# The mean nearest-neighbour distance and density of crystals of space group R-3m that contain fluorine

For 10 crystals of space group R-3m that contain fluorine, the mean nearest-neighbour distance and density were calculated with PET-MAD-S 1.6, using UPET. The table collects the results. Mean atomic masses are given by the formula of each crystal and are not results of the calculations.

```
crystal     mean nearest-neighbour distance (Å)  mean atomic mass (u)  density (g/cm³)
NaBrF2                                    2.022                  35.2              3.2
NaScF4                                    2.122                  24.0              3.3
Ca2SbF                                    2.916                  55.2              3.7
AlGaCu6F12                                1.913                  35.3              4.3
Na4TlBrF4                                 2.471                  45.2              4.6
CaCdF4                                    2.334                  38.1              4.8
AlGaAg6F12                                2.030                  48.6              5.8
Ag2ClF                                    2.557                  67.5              6.4
InOF                                      2.210                  49.9              7.0
AlGaAu6F12                                2.035                  75.3              8.9
```

Of all entries, AlGaAu6F12 shows the highest density and NaBrF2 the lowest density. In general, the mean atomic mass is higher where the density is higher, though not in every case. Compare CaCdF4 with Ca2SbF: a higher density for CaCdF4 (4.8 g/cm³ against 3.7 g/cm³) comes with a lower mean atomic mass (38.1 u against 55.2 u). For Ca2SbF the mean atomic mass is larger than for CaCdF4, but the volume per atom is larger still, 24.857 Å³ against 13.218 Å³. Density being mean atomic mass over volume per atom, Ca2SbF ends up the less dense crystal. The density grows step by step along AlGaCu6F12 4.3 g/cm³, AlGaAg6F12 5.8 g/cm³, AlGaAu6F12 8.9 g/cm³, where a single element moves down its group.